### Calculated minimum direct gaps of crystals that contain sulfur

For 12 crystals that contain sulfur, the minimum direct gaps were calculated with B3PW91 using PySCF 2.15.1, and the results are given below. The geometries are those obtained from an earlier relaxation with PBE. No calculation is required for the mean atomic mass, which is fixed by the formula.

| crystal | minimum direct gap (eV) | mean atomic mass (u) |
|---|---|---|
| PbS (rock salt) | 1.347 | 119.6 |
| ZnS (zinc blende) | 3.321 | 48.7 |
| ZnS (P6_3mc) | 3.395 | 48.7 |
| Pb2SeS (Pmmn) | 1.426 | 131.4 |
| Hg2Pb2Se3S (Pm) | 1.417 | 135.6 |
| PbSnS2 (R-3m) | 0.740 | 97.5 |
| Cd2HgS3 (Imm2) | 1.584 | 86.9 |
| Cd4Te2SeS (Pm) | 1.124 | 102.0 |
| Sc2GeS4 (I-4m2) | 2.276 | 41.5 |
| ZnS (wurtzite) | 3.389 | 48.7 |
| Tl3SbS3 (R3m) | 2.589 | 118.7 |
| CaS (rock salt) | 5.199 | 36.1 |

- The largest minimum direct gap in the table is found for CaS (5.199 eV), the smallest for PbSnS2 (0.740 eV).
- In general, a higher mean atomic mass goes with a smaller minimum direct gap in this table, although the relation does not hold for every pair.
- One deviation is found for Pb2SeS and PbSnS2. The mean atomic mass is 131.4 u for Pb2SeS and 97.5 u for PbSnS2, while the minimum direct gap is 1.426 eV and 0.740 eV, so the minimum direct gap of Pb2SeS is larger despite its higher mean atomic mass.
- Likewise, a higher mean atomic mass is obtained for ZnS (zinc blende) than for Sc2GeS4 (48.7 u against 41.5 u), while the minimum direct gap of ZnS (zinc blende), at 3.321 eV, is larger than the 2.276 eV computed for Sc2GeS4.
- When the table is divided into the 4 crystals that contain lead and the rest, mean values of the minimum direct gap of 1.232 eV and 2.860 eV are found.